With LDA in VASP 6.6.1, we calculate the net spin moments per atom of 11 crystals that contain silver and list them below. Before these calculations, we relax the crystal structures with PBE. Unlike the other columns, the mean atomic mass is not a calculated result but follows from the formula.

| crystal | structure | mean atomic mass (u) | net moment per atom (μB) |
|---|---|---|---|
| AgPtRu4 | P4/mmm | 117.87 | 0.000 |
| NiAgAuPd | Cm | 117.49 | 0.100 |
| FeAgPd6 | P4/mmm | 100.28 | 0.557 |
| CoAg3 | P-6m2 | 95.64 | 0.427 |
| NiCuAgPd | Cm | 84.13 | 0.068 |
| FeAg | R-3m | 81.86 | 1.378 |
| CrAgSe2 | R-3m | 79.45 | 0.751 |
| Co5Ag2 | R-3m | 72.92 | 1.161 |
| Co5AgPd | P2_1/m | 72.71 | 1.216 |
| V3Zn8Ag | P4/mmm | 65.31 | 0.091 |
| Ti2Al2Cu3Ag | Pm | 56.03 | 0.000 |

Across the table, the mean atomic mass and the net spin moment per atom vary without a clear pattern between them.